Computed Poisson's ratio, longitudinal speed of sound and band gap for a set of crystals of space group C2/m

The table below lists the Poisson's ratio, longitudinal speed of sound and band gap of 9 crystals of space group C2/m. All values were calculated with PBE in the unnamed code.

```
crystal    Poisson's ratio  longitudinal speed of sound (km/s)  band gap (eV)
Ti2AlN3               0.22                                10.2          0.000
Si5C                  0.22                                 9.0          0.000
LiCuO2                0.29                                 5.5          0.354
K2MgSnF6              0.31                                 4.4          3.064
Cd2P2O7               0.34                                 5.8          2.897
Cd2As2O7              0.35                                 5.1          1.687
Ba2LaSbO6             0.36                                 5.1          3.741
Cd2Sb2O7              0.37                                 4.5          0.862
Cd2Bi2O7              0.37                                 3.6          0.000
```

In most cases, a higher longitudinal speed of sound goes together with a lower Poisson's ratio. Comparing Ba2LaSbO6 with K2MgSnF6 shows an exception. The longitudinal speed of sound of Ba2LaSbO6 is higher (5.1 km/s against 4.4 km/s), while its Poisson's ratio is higher (0.36 against 0.31). Splitting the table by whether the crystals contain oxygen gives 6 crystals with a mean Poisson's ratio of 0.35, and a mean of 0.25 for the rest.